This table brings together 9 crystals that contain nitrogen and their density, minimum optical phonon frequency and elastic constant C44. The numbers come from PET-OMAD-S calculations run in UPET.

```
crystal,structure,density (g/cm³),min. optical phonon at Γ (cm⁻¹),C44 (GPa)
Ca3GeN,Pm-3m,3.2,116.44,40
V3Ga3N8,P-6,4.4,-38.46,35
Zr2VCN2,I4mm,6.8,97.98,105
ZrVN,P4/nmm,6.9,157.84,106
Ti2WN3,I4/mmm,9.3,-54.96,76
Hf2NbMoN4,P-6m2,11.7,82.79,126
ZrTa2N3,P-3m1,12.6,102.27,191
ZrTaW2N4,R-3m,13.8,-96.43,198
Ta2WMoN4,P3m1,14.1,100.77,237
```

On the whole, crystals with a higher elastic constant C44 also have a higher density, though not every pair follows this. Not all crystals follow this pattern. The elastic constant C44 is higher for Ca3GeN (40 GPa) than for V3Ga3N8 (35 GPa), whereas the density of Ca3GeN (3.2 g/cm³) is lower than that of V3Ga3N8 (4.4 g/cm³).

Of all the crystals in the table, Ta2WMoN4 has the highest elastic constant C44 at 237 GPa, while V3Ga3N8 has the lowest elastic constant C44 at 35 GPa. The 3 crystals that contain tantalum have a mean elastic constant C44 of 209 GPa. The others average 81 GPa.

Negative values in the phonon table are how imaginary frequencies are written here. When one appears, the structure is not stable in the form shown.